The minimum direct gaps of 10 crystals that contain titanium were calculated with r2SCAN in VASP, and the results are collected in the following table. The calculations were done on structures relaxed beforehand with a separate method, PBEsol. Only the mean atomic mass does not stem from the calculations, since the formula already determines it.

```
crystal	minimum direct gap (eV)	mean atomic mass (u)
Ti2SnPb3O9 (P4mm)	2.46	65
Ba2TiSnO6 (Pmm2)	3.15	54
ZrTiGePbO6 (Pmm2)	3.14	51
Sr2HfTiO6 (P4mm)	3.13	50
HfTiO4 (P4/mmm)	1.85	48
CaZrTiPbO6 (P4mm)	3.07	48
CaTi2PbO6 (P4mm)	3.22	44
Zr2TiGeO8 (C222)	3.47	36
KYTi2O6 (P4/mmm)	2.48	32
CaTi2GeO6 (Fm-3m)	2.44	30
```

In this set of crystals, knowing the mean atomic mass tells us little about the minimum direct gap.